Table of Young's modulus, bulk modulus and volume per atom for crystals that contain platinum

For 11 crystals that contain platinum, the Young's modulus, bulk modulus and volume per atom were calculated with PBEsol using VASP 6.6.1. The results are given in the table.

```
crystal      structure  Young's modulus (GPa)  bulk modulus (GPa)  volume per atom (Å³)
Cs2PtI6          Fm-3m                     15                  11                 39.90
Cs2Pt3S4          Fmmm                     26                  25                 26.41
BaPt2      cubic Laves                    131                 125                 20.48
ScPt2      cubic Laves                    242                 202                 17.06
MnPtP     half-Heusler                     19                 154                 16.07
CdPt3       Cu3Au type                    174                 225                 15.77
AgAuPt2           C2/m                    166                 214                 15.76
AgPt            P4/mmm                    138                 192                 15.72
NbPt3       Cu3Au type                    244                 281                 15.40
Ti2PtMo        Heusler                    251                 212                 14.97
LiPt7            Fm-3m                    253                 256                 14.53
```

Among the listed crystals, the bulk modulus is highest for NbPt3 (281 GPa) and lowest for Cs2PtI6 (11 GPa). The Young's modulus tends to increase with the bulk modulus: crystals whose bulk modulus is higher mostly have a higher Young's modulus. Compared with Ti2PtMo, CdPt3 has a higher bulk modulus (225 GPa against 212 GPa) and nevertheless a lower Young's modulus (174 GPa against 251 GPa). AgAuPt2 and ScPt2 also depart from the trend. AgAuPt2 has the higher bulk modulus (214 GPa against 202 GPa) but the lower Young's modulus (166 GPa against 242 GPa).